# Calculated minimum direct gaps of crystals of space group I-4

For 10 crystals of space group I-4, the minimum direct gaps were calculated with HSE06 in PySCF. The results follow. All structures had been relaxed with PBEsol before these calculations. Unlike the other columns, the mean atomic mass requires no calculation, only the formula.

```
crystal	mean atomic mass (u)	minimum direct gap (eV)
Al2HgTe4	109	2.1
ZrSnSe4	88	1.8
GeSnSe4	85	2.0
SiSnS4	46	3.3
K2BaGeO4	44	4.5
SiGeS4	38	3.6
BSbO4	33	4.8
BAsO4	25	6.7
BPO4	18	9.5
BNO4	15	8.9
```

BPO4 shows the largest minimum direct gap of the set, 9.5 eV, and ZrSnSe4 the smallest, 1.8 eV. The mean atomic mass and the minimum direct gap broadly move in opposite directions across the table. An exception is Al2HgTe4. With a higher mean atomic mass than ZrSnSe4 (109 u and 88 u), it has the larger minimum direct gap (2.1 eV and 1.8 eV). The series BNO4 8.9 eV, BPO4 9.5 eV, BAsO4 6.7 eV, BSbO4 4.8 eV shows no steady trend in minimum direct gap down the group.